# Poisson's ratio, formation energy and Debye temperature for crystals of three elements: calculated values

Here we have 17 crystals of three elements. Their Poisson's ratio, formation energy and Debye temperature were computed with PBEsol, using VASP.

| crystal | structure | Poisson's ratio | formation energy (eV/atom) | elastic Debye temperature (K) |
|---|---|---|---|---|
| AlCoCu | half-Heusler | 0.463 | 0.232 | 188.34 |
| FeNiSb | half-Heusler | 0.402 | 0.039 | 241.84 |
| InCuAg2 | P3m1 | 0.385 | 0.110 | 210.50 |
| La2MoO6 | P-31m | 0.382 | -2.701 | 361.48 |
| AgAuPt2 | C2/m | 0.371 | -0.019 | 243.27 |
| CdHg2Te3 | I-4m2 | 0.350 | -0.217 | 142.80 |
| YSbO4 | I4_1/amd | 0.345 | -2.322 | 403.08 |
| CuSiO3 | R3c | 0.341 | -1.726 | 645.12 |
| NaCaO2 | P4/mmm | 0.315 | -1.845 | 481.09 |
| Sc3PbSe4 | Pm-3m | 0.294 | -1.219 | 288.83 |
| Mo6SiGe | Pm-3 | 0.283 | -0.283 | 506.36 |
| Nb2Mo3N5 | P-6m2 | 0.266 | -0.860 | 726.23 |
| GeSnS4 | P222_1 | 0.244 | -0.327 | 197.51 |
| Mg3ZnS4 | Pm-3m | 0.233 | -1.246 | 522.93 |
| LaMg2Al3 | P6/mmm | 0.224 | -0.177 | 404.73 |
| NbAl6W | Cmmm | 0.224 | -0.266 | 536.51 |
| Sc3TiN4 | Pm-3m | 0.192 | -2.045 | 930.31 |

- At one end of the Debye temperature range we find Sc3TiN4 with 930.31 K, and at the other end CdHg2Te3 with 142.80 K.
- If you compare crystals two at a time, the one with the higher Poisson's ratio mostly has the lower Debye temperature.
- The tendency does not hold for YSbO4 compared with GeSnS4. Although the Poisson's ratio of YSbO4 is higher, at 0.345 against 0.244, its Debye temperature of 403.08 K is higher than the 197.51 K of GeSnS4.
- LaMg2Al3 and CuSiO3 form one more exception. Although CuSiO3 has the higher Poisson's ratio (0.341, compared with 0.224 for LaMg2Al3), the Debye temperature of CuSiO3 is higher, at 645.12 K against 404.73 K.